## Table of volume per atom, phonon-limited hole mobility at 300 K and effective electron mass for crystals that contain aluminium

For 8 crystals that contain aluminium, we calculated the volume per atom, phonon-limited hole mobility at 300 K and effective electron mass with r2SCAN, using VASP, and gathered the results in the table. For the mobility, the bands were fitted to HSE06 in VASP, and the electron–phonon couplings come from a GGA in Quantum ESPRESSO. The average atomic mass comes from the chemical formula rather than from the calculations. One caution applies here. Whether every one of these crystals can be made is not something such calculations reveal, and some are known only on paper.

| crystal | structure | mean atomic mass (u) | volume per atom (Å³) | hole mobility at 300 K (cm²/(V s)) | electron mass (mₑ) |
|---|---|---|---|---|---|
| Al2GaSbP2 | Imm2 | 51.2 | 23.1 | 671.3 | 0.203 |
| AlAgTe2 | P-4m2 | 97.5 | 30.7 | 238.0 | 0.142 |
| AlGaInP3 | P3m1 | 50.7 | 22.1 | 152.4 | 0.144 |
| AlGa2InAs4 | P-4m2 | 72.6 | 24.1 | 329.4 | 0.061 |
| TiAl2Ru | F-43m | 50.7 | 14.3 | 135.7 | 0.436 |
| GaAl3As4 | P-43m | 56.3 | 22.8 | 215.8 | 0.156 |
| Al2CO | I-42d | 20.5 | 11.1 | 25.6 | 0.375 |
| AlGa2InP4 | Amm2 | 50.6 | 21.6 | 250.6 | 0.206 |

The volume per atom generally moves against the effective electron mass. Crystals with a larger effective electron mass mostly show a smaller volume per atom, even if not all of them do. Not every crystal fits. Al2GaSbP2 has an effective electron mass of 0.203 mₑ and AlGaInP3 one of 0.144 mₑ, so the effective electron mass of Al2GaSbP2 is larger. Yet the volume per atom of Al2GaSbP2 is larger: 23.1 Å³ against 22.1 Å³. Split the table in two. The 5 crystals that contain gallium average 0.154 mₑ in effective electron mass, the others 0.318 mₑ.